For 9 point defects in crystals that contain tin, defect formation energy, outward shift of the neighbours and maximum shift of a host atom were computed with rev-vdW-DF2, using VASP, and are collected below.

| crystal | crystal structure | defect | defect formation energy (eV) | mean outward shift of neighbours (Å) | max. shift of a host atom (Å) |
|---|---|---|---|---|---|
| ZrTaSnSe6 | P3m1 | Sn-on-Zr antisite, cell of 36 atoms | 3.69 | 0.048 | 0.060 |
| SnTe2 | CdI2 type | Sn-on-Te antisite, cell of 27 atoms | 0.71 | -0.032 | 0.091 |
| Pt2SnSe6 | P-3m1 | Se vacancy (site 1 of 3), cell of 35 atoms | 1.94 | 0.029 | 0.129 |
| TaPtSnS6 | P3m1 | Ta vacancy, cell of 35 atoms | 3.91 | -0.015 | 0.171 |
| HfSnS4 | P-3m1 | S-on-Hf antisite, cell of 24 atoms | 6.32 | -0.034 | 0.216 |
| PtSnSe4 | P2/m | Pt-on-Se antisite (next to 2 Pt and 1 Sn), cell of 24 atoms | 1.03 | -0.207 | 0.456 |
| SnPb4Te2S3 | R3m | Pb vacancy (site 1 of 4), cell of 29 atoms | 1.81 | 0.029 | 0.463 |
| Ge3SnSe4 | Pm | Se vacancy (site 4 of 4), cell of 31 atoms | 2.23 | -0.436 | 0.486 |
| SnSe2 | CdI2 type | Sn vacancy, cell of 26 atoms | 1.68 | -0.097 | 1.005 |

Of all entries, the Sn vacancy in SnSe2 comes out with the largest maximum shift of a host atom (1.005 Å) and the Sn-on-Zr antisite in ZrTaSnSe6 with the smallest maximum shift of a host atom (0.060 Å). As a rule, though with exceptions, the maximum shift of a host atom is smaller in crystals whose outward shift of the neighbours is larger. Not every pair follows the tendency. The outward shift of the neighbours of the Pb vacancy in SnPb4Te2S3 is larger than that of the Sn-on-Te antisite in SnTe2 (0.029 Å versus -0.032 Å), while its maximum shift of a host atom of 0.463 Å is larger than the 0.091 Å of the Sn-on-Te antisite in SnTe2. For the defect energies, atoms are exchanged with the pure elements and the defects are neutral.